Below are the electron affinity, ionisation energy and minimum direct gap of 10 films with (110) faces that contain oxygen. All values come from calculations with PBE in CP2K.

\begin{tabular}{lrrrrr}
\hline
crystal & crystal structure & film & electron affinity (eV) & ionisation energy (eV) & minimum direct gap (eV) \\
\hline
Ge6P2N4O3(110) & – & 9 Å, P at the surface & 4.97 & 5.565 & 0.6 \\
HfSiO4(110) & F-43m & 8.8 Å & 5.13 & 5.824 & 0.7 \\
Ge6Sb2N4O3(110) & – & 9 Å, Sb at the surface & 4.33 & 4.774 & 1.0 \\
CaZn2CdO4(110) & – & 9 Å, Ca at the surface & 3.66 & 3.903 & 1.1 \\
Mg5Zn2O7(110) & – & 10 Å, Zn at the surface & 4.49 & 5.646 & 1.2 \\
Mg3ZnO4(110) & P4/mmm & 4.3 Å & 2.64 & 4.873 & 2.6 \\
TiO2(110) & C2/m & 10.7 Å & 4.52 & 7.283 & 2.8 \\
SiO2(110) & I-4 & 6.3 Å & 4.70 & 8.113 & 3.4 \\
SiGeO4(110) & C222\_1 & 5.1 Å & 4.48 & 8.512 & 4.1 \\
CaSeO3(110) & Pnma & 5.2 Å & 2.00 & 6.485 & 4.6 \\
\hline
\end{tabular}

No crystal in the table has a minimum direct gap above that of CaSeO3(110), which is 4.6 eV, and none has one below that of Ge6P2N4O3(110), which is 0.6 eV. There is a general trend in the table. When the minimum direct gap is larger, the ionisation energy is in most cases higher as well. The trend does not hold for CaZn2CdO4(110) and Ge6P2N4O3(110). Although CaZn2CdO4(110) has the larger minimum direct gap, 1.1 eV compared with 0.6 eV, its ionisation energy of 3.903 eV is lower than that of Ge6P2N4O3(110), 5.565 eV.